# Results for films that contain silicon: work function and density of states near the Fermi level

For 8 films that contain silicon, the work function and density of states near the Fermi level were computed with Quantum ESPRESSO using LDA. The values are collected in the table below. The structures used here are those obtained from a preceding relaxation with r2SCAN.

\begin{tabular}{lrrrr}
\hline
crystal & crystal structure & film & work function (eV) & DOS within 0.2 eV of the Fermi level (states/eV per atom) \\
\hline
BaSi2(10-11) & CdI2 type & 11.6 Å & 3.2 & 0.452 \\
Si5C3(11-20) & P3m1 & 7.9 Å & 5.0 & 0.222 \\
PtSi(001) & Pnma & 11.8 Å & 4.9 & 0.299 \\
TiSi(010) & Cmmm & 10.3 Å & 3.9 & 0.770 \\
ZrSi(001) & Pnma & 10.6 Å & 4.1 & 0.719 \\
BaAlSi(11-20) & P-6m2 & 10.7 Å & 3.3 & 0.642 \\
NiSi(001) & Pnma & 13.8 Å & 4.7 & 0.408 \\
Si6GeC(11-20) & R3m & 9.2 Å & 5.1 & 0.280 \\
\hline
\end{tabular}

Where the density of states near the Fermi level is higher, the work function is usually smaller. A comparison of TiSi(010) with BaSi2(10-11) runs the other way. With 0.770 states/eV per atom against 0.452 states/eV per atom, the density of states near the Fermi level of TiSi(010) is higher, while its work function, 3.9 eV against 3.2 eV, is larger. The density of states near the Fermi level ranges from 0.222 states/eV per atom for Si5C3(11-20) to 0.770 states/eV per atom for TiSi(010).